Project table of films that contain nickel with work function and net spin moment per atom

This table holds the work function and net spin moment per atom for 11 films that contain nickel. None of it is measured: the numbers were computed with r2SCAN, using VASP 6.6.1. The crystal structures were relaxed beforehand with PBEsol, not with the method used for these values.

| crystal | crystal structure | film | work function (eV) | net moment per atom (μB) |
|---|---|---|---|---|
| Fe3Ni2(0001) | R-3m | 8.1 Å | 3.659 | 2.099 |
| FeCoNi(100) | I4mm | 3.7 Å | 4.120 | 1.881 |
| Ni3Cu2Ru(11-20) | – | 7 Å, Ru at the surface | 4.354 | 0.730 |
| CoNiCu(11-20) | P3m1 | 4.9 Å | 4.429 | 0.884 |
| MnFeNiPd(110) | P4mm | 7.6 Å | 4.439 | 2.045 |
| CoNi4(001) | C2/m | 15.7 Å | 4.551 | 0.926 |
| FeCo2Ni2Pt(001) | – | 10 Å, Fe at the surface | 4.650 | 1.432 |
| Fe2CoNi(110) | P4/mmm | 6.1 Å | 4.838 | 2.161 |
| Co2NiPd(110) | Pmmm | 8.3 Å | 4.906 | 1.240 |
| CoNiPt(110) | I4mm | 7.4 Å | 5.016 | 1.029 |
| Co2Ni3(0001) | – | 10 Å, Co at the surface | 5.195 | 1.157 |

In this table, the work function and the net spin moment per atom show no clear relation to each other.